## Calculated mean nearest-neighbour distance and density of states near the Fermi level for crystals that contain tin

This table covers 7 crystals that contain tin. Their mean nearest-neighbour distance and density of states near the Fermi level come from r2SCAN+rVV10 calculations run in the unnamed plane-wave code. The mean atomic mass comes from the chemical formula, not from the calculations.

```
crystal            mean nearest-neighbour distance (Å)  DOS within 0.2 eV of the Fermi level (states/eV per atom)  mean atomic mass (u)
Sn2Te3Se (P3m1)                                 2.9514                                                       0.49                116.53
SiSnTe (P4/nmm)                                 2.8908                                                       0.38                 91.46
CdSnSe2 (P-6m2)                                 2.6625                                                       0.20                 97.27
SnC (WC type)                                   2.4325                                                       0.43                 65.36
SnPbTeO2 (I4mm)                                 2.4172                                                       0.25                 97.10
Si3Ge2Sn2C3 (R3m)                               2.1409                                                       0.15                 50.30
Si3SnPbC3 (P3m1)                                2.0250                                                       0.18                 55.77
```

Sn2Te3Se has the highest density of states near the Fermi level, 0.49 states/eV per atom, while Si3Ge2Sn2C3 has the lowest, 0.15 states/eV per atom. In most pairs, the crystal with the larger mean nearest-neighbour distance also has the higher density of states near the Fermi level. SiSnTe and SnC run against this tendency: SiSnTe has the larger mean nearest-neighbour distance (2.8908 Å against 2.4325 Å), yet its density of states near the Fermi level is lower, 0.38 states/eV per atom against 0.43 states/eV per atom. With almost equal mean nearest-neighbour distances of 2.4325 Å and 2.4172 Å, the crystals SnC and SnPbTeO2 still differ in density of states near the Fermi level, at 0.43 states/eV per atom and 0.25 states/eV per atom.